Volume per atom and density of crystals of the CsCl type

Below you'll find 13 crystals of the CsCl type with their volume per atom and density. These are calculated values. The method was optB88-vdW, run in SIESTA 5.4.2. The mean atomic mass was not calculated. It is read off from the formula of each crystal.

\begin{tabular}{lrrr}
\hline
crystal & mean atomic mass (u) & volume per atom (Å³) & density (g/cm³) \\
\hline
LuHg & 187.78 & 23.1 & 13.49 \\
PtRu & 148.07 & 15.2 & 16.17 \\
YTl & 146.64 & 27.3 & 8.93 \\
LuCd & 143.69 & 23.9 & 9.97 \\
WMo & 139.90 & 16.0 & 14.48 \\
LuZn & 120.17 & 20.5 & 9.74 \\
InAg & 111.34 & 21.9 & 8.43 \\
AlIr & 109.60 & 13.9 & 13.08 \\
AgRu & 104.47 & 15.8 & 10.98 \\
YZn & 77.14 & 22.4 & 5.71 \\
NiGe & 65.66 & 13.3 & 8.18 \\
FeSi & 41.97 & 10.7 & 6.51 \\
MnSi & 41.51 & 11.2 & 6.18 \\
\hline
\end{tabular}

The volume per atom ranges from 10.7 Å³ for FeSi to 27.3 Å³ for YTl. Crystals with a higher mean atomic mass mostly have a larger volume per atom as well. It is a tendency, not a strict rule. Against this, PtRu has a higher mean atomic mass than YZn (148.07 u against 77.14 u). Its volume per atom, 15.2 Å³, is smaller than that of YZn, 22.4 Å³. Moving one element down its group, we get LuZn 20.5 Å³, LuCd 23.9 Å³, LuHg 23.1 Å³. The volume per atom neither rises nor falls throughout.